The following table gives calculated distance to the site's neighbours, gap between filled and empty levels and change in volume per atom for 10 nitrogen-doped crystals that contain oxygen. The calculations used PBE as implemented in the unnamed plane-wave code.

```
crystal,crystal structure,defect,mean distance to neighbours (Å),gap between filled and empty levels (eV),change in volume (%)
Na2MgC2O6,R-3,"N-doped, cell of 44 atoms",1.31,1.6,0.71
LaPO4,I4_1/amd,"N-doped, cell of 36 atoms",1.64,0.5,0.61
SiO2,P1,"N-doped, cell of 24 atoms",1.70,0.9,0.72
LuScSi2O7,C2,"N-doped, cell of 33 atoms",1.72,1.3,0.83
BaBe3O4,P-62c,"N-doped, cell of 64 atoms",1.72,0.0,0.37
BaSr2MgGe2O8,P-3m1,"N-doped, cell of 28 atoms",1.81,0.0,0.53
Ni3SO6,R3,"N-doped, cell of 40 atoms",1.88,0.2,-0.33
Sc2GaInO6,Cm,"N-doped, cell of 30 atoms",1.88,0.8,0.79
Li2GeO3,Cmc2_1,"N-doped, cell of 36 atoms",1.99,0.7,0.84
Ag4SO,P-43m,"N-doped, cell of 24 atoms",2.03,0.0,-0.83
```

On the whole, the change in volume per atom increases with the gap between filled and empty levels, though the trend admits exceptions. N-doped Na2MgC2O6 has a larger gap between filled and empty levels than N-doped Li2GeO3 (1.6 eV against 0.7 eV), yet its change in volume per atom is smaller, at 0.71 % against 0.84 %.